Here, 16 crystals that contain nitrogen are listed with their shear modulus, minimum optical phonon frequency and maximum zone-centre phonon frequency without LO shift. Each value was computed with rev-vdW-DF2 in CP2K 2026.2.

```
crystal	structure	shear modulus (GPa)	min. optical phonon at Γ (cm⁻¹)	max. phonon at Γ, no LO shift (cm⁻¹)
NbN	WC type	215	512.6	536.8
TiNbCN	P4/mmm	195	236.2	596.2
HfNbCN	P4/mmm	185	174.7	577.5
TaNbN	P4/nmm	113	99.4	580.4
ScInN2	R-3m	106	127.0	575.0
ScGaN2	R-3m	97	132.2	626.1
YAlN2	R-3m	88	159.5	620.6
YAl2InN4	P-42m	55	133.2	652.1
InN	wurtzite	51	79.6	560.1
Sn3N4	I-43d	47	83.7	666.5
ScInN2	P3m1	47	117.2	557.3
InBSbN	P3m1	42	64.4	823.7
ScNbBr2N2	P-6m2	28	52.2	713.5
ScNbN2Cl2	P-6m2	27	60.0	685.9
Au3N	ReO3 type	19	-30.8	440.8
LiCSN	R3m	5	94.6	2134.9
```

Most crystals with a higher minimum optical phonon frequency also show a higher shear modulus. This does not have to hold for every pair. Comparing YAl2InN4 and TaNbN shows an exception. The minimum optical phonon frequency is higher for YAl2InN4 (133.2 cm⁻¹) than for TaNbN (99.4 cm⁻¹). The shear modulus, however, is lower for YAl2InN4 (55 GPa) than for TaNbN (113 GPa).

Some frequencies in the table are given as negative numbers. These negative values represent imaginary frequencies. A structure with an imaginary frequency is not stable in this form.